Calculations with MACE-MPA-0 in MACE provided the substitution energy, distance to the site's neighbours and change in volume per atom of 15 point defects in crystals that contain cadmium, which are presented in the following table.

| crystal | crystal structure | defect | substitution energy (eV) | mean distance to neighbours (Å) | change in volume (%) |
|---|---|---|---|---|---|
| MgZn3Cd2O6 | P3m1 | Al-doped, cell of 36 atoms | -3.6 | 1.82 | -0.9 |
| In4CdP4S | R3m | Al-doped, cell of 40 atoms | -0.7 | 2.44 | -1.4 |
| Cd5Te4Se | Cm | S-doped, cell of 30 atoms | -0.2 | 2.62 | -2.4 |
| InCdSbTe | R3m | As-doped, cell of 28 atoms | -0.2 | 2.70 | -1.4 |
| Cd3SeS2 | P3m1 | Cl-doped, cell of 24 atoms | -0.2 | 2.83 | 1.2 |
| CdHg2Te3 | P3m1 | I-doped, cell of 24 atoms | -0.1 | 3.20 | 2.5 |
| ZnCdSeS | P3m1 | In-doped, cell of 32 atoms | 0.2 | 2.59 | -0.5 |
| CdS | R3m | In-doped, −0.75% biaxial strain in the (111) plane, cell of 32 atoms | 0.3 | 2.50 | 0.0 |
| Cd5HgTe5S | P3m1 | P-doped, cell of 36 atoms | 0.9 | 2.54 | -2.0 |
| MgZnCd4S6 | P3m1 | Hg-doped, cell of 48 atoms | 1.1 | 2.58 | 0.1 |
| Cd3Te2Se | P3m1 | As-doped, cell of 36 atoms | 1.2 | 2.66 | -0.2 |
| Cd6Se5S | R3 | Sb-doped, cell of 24 atoms | 1.9 | 2.84 | 2.1 |
| ZnCdTe2 | P3m1 | B-doped, +1.5% biaxial strain in the (0001) plane, cell of 36 atoms | 3.1 | 2.36 | -0.9 |
| ZrCd2O4 | spinel | N-doped, cell of 28 atoms | 4.2 | 2.04 | 0.5 |
| MgCdSiSnO6 | R3 | Sb-doped, cell of 40 atoms | 4.7 | 2.34 | 4.0 |

No consistent tendency in the substitution energy can be read from the distance to the site's neighbours for this set of crystals. I-doped CdHg2Te3 shows the largest distance to the site's neighbours in the set, 3.20 Å, while the smallest distance to the site's neighbours, 1.82 Å, is found for Al-doped MgZn3Cd2O6. The mean distance to the site's neighbours is 2.07 Å for the 3 entries that contain oxygen and 2.66 Å for all other entries. The defects considered carry no charge. Their energies are stated for atoms exchanged with the pure elements.